The substitution energy, change in volume per atom and distance to the site's neighbours in this table rest on calculations with PET-OMAD-S in UPET and cover 9 zinc-doped crystals that contain silicon.

<table>
<tr><th>crystal</th><th>crystal structure</th><th>defect</th><th>substitution energy (eV)</th><th>change in volume (%)</th><th>mean distance to neighbours (Å)</th></tr>
<tr><td>NiPdSi</td><td>P-62m</td><td>Zn-doped, cell of 27 atoms</td><td>1.7</td><td>0.673</td><td>2.421</td></tr>
<tr><td>CoNi3Si8</td><td>Pm-3m</td><td>Zn-doped, cell of 24 atoms</td><td>0.2</td><td>0.206</td><td>2.391</td></tr>
<tr><td>WSi2</td><td>I4/mmm</td><td>Zn-doped, cell of 27 atoms</td><td>3.4</td><td>0.895</td><td>2.656</td></tr>
<tr><td>Ti2SiGe</td><td>P2/m</td><td>Zn-doped, +1.5% biaxial strain in the (001) plane, cell of 24 atoms</td><td>0.3</td><td>-0.453</td><td>2.782</td></tr>
<tr><td>NiSi2</td><td>Immm</td><td>Zn-doped, +2% biaxial strain in the (110) plane, cell of 24 atoms</td><td>-0.3</td><td>-0.037</td><td>2.420</td></tr>
<tr><td>ZrPtSi2</td><td>Pmn2_1</td><td>Zn-doped, cell of 32 atoms</td><td>1.9</td><td>-0.020</td><td>2.637</td></tr>
<tr><td>TiSiGe</td><td>Fdd2</td><td>Zn-doped, cell of 36 atoms</td><td>0.9</td><td>0.457</td><td>2.723</td></tr>
<tr><td>Si</td><td>Ia-3</td><td>Zn-doped, cell of 64 atoms</td><td>0.7</td><td>-0.267</td><td>2.432</td></tr>
<tr><td>MgHgPtSi</td><td>P6_3mc</td><td>Zn-doped, cell of 32 atoms</td><td>-0.4</td><td>-1.250</td><td>2.795</td></tr>
</table>

In most pairs of crystals, the one with the higher substitution energy also has the larger change in volume per atom. Zn-doped Ti2SiGe runs against this trend. Its substitution energy is higher than that of Zn-doped NiSi2 (0.3 eV against -0.3 eV), yet its change in volume per atom is smaller (-0.453 % against -0.037 %). The table places Zn-doped WSi2 at the top in substitution energy with 3.4 eV and Zn-doped MgHgPtSi at the bottom with -0.4 eV. The defects considered are neutral. Their energies take the pure elements as the reservoir for exchanged atoms.